For 15 crystals that contain aluminium, the table gives Young's modulus and formation energy. The values come from MACE-MPA-0 calculations that I run in MACE.

\begin{tabular}{lrrr}
\hline
crystal & structure & Young's modulus (GPa) & formation energy (eV/atom) \\
\hline
Al2Os6C & P4/mmm & 193 & 0.256 \\
Al3InAg2 & Fmm2 & 37 & 0.057 \\
TaAlCu & Cmmm & 150 & -0.103 \\
Al2Ga3Fe5 & C2/m & 126 & -0.161 \\
HfAlWC & R3m & 201 & -0.366 \\
ZrTi3Al3Ga & Pm & 164 & -0.417 \\
Al8Cu2PtRh & C222 & 132 & -0.480 \\
TiAl2Co3 & Pmma & 235 & -0.566 \\
Mg2AlCuTe4 & I-42m & 42 & -0.617 \\
Al2B2AsPN2 & P3m1 & 183 & -0.645 \\
AlGa5N6 & P31m & 253 & -0.690 \\
Hf3AlC2 & P6\_3/mmc & 288 & -0.849 \\
Al3NiPtRh & Amm2 & 130 & -0.888 \\
Li2Al2SeS3 & C2 & 57 & -1.236 \\
Sc2Al4GaInO12 & P-1 & 166 & -2.776 \\
\hline
\end{tabular}

In this table, the Young's modulus does not follow the formation energy in any clear way. Al2Os6C has the highest formation energy in the table, 0.256 eV/atom, and Sc2Al4GaInO12 the lowest, −2.776 eV/atom.